**Elastic constant C33, Debye temperature, longitudinal speed of sound and Poisson's ratio of elemental crystals**

This entry collects calculated values of the elastic constant C33, Debye temperature, longitudinal speed of sound and Poisson's ratio for 7 elemental crystals. All calculations were carried out in tblite at the GFN1-xTB level.

| crystal | structure | C33 (GPa) | elastic Debye temperature (K) | longitudinal speed of sound (km/s) | Poisson's ratio |
|---|---|---|---|---|---|
| Ag | hcp | 160.44 | 205.10 | 3.93 | 0.3972 |
| Ge | P4_32_12 | 77.99 | 312.20 | 4.52 | 0.2332 |
| Rh | hcp | 239.27 | 251.73 | 4.53 | 0.4042 |
| Ge | I4_1/amd | 103.31 | 293.12 | 4.79 | 0.3006 |
| Ru | hcp | 462.94 | 478.41 | 5.87 | 0.2236 |
| Ti | hcp | 227.64 | 454.99 | 7.24 | 0.3374 |
| C | I4/mmm | 1238.94 | 2040.37 | 17.70 | 0.1624 |

- The elastic constant C33 ranges from 77.99 GPa for Ge (P4_32_12) to 1238.94 GPa for C.
- For most pairs of crystals in the table, the one with the higher longitudinal speed of sound also has the higher elastic constant C33.
- Ge (P4_32_12) and Ag illustrate that the relation is not strict: Ge (P4_32_12) has the higher longitudinal speed of sound of the two (4.52 km/s against 3.93 km/s), yet the lower elastic constant C33 (77.99 GPa against 160.44 GPa).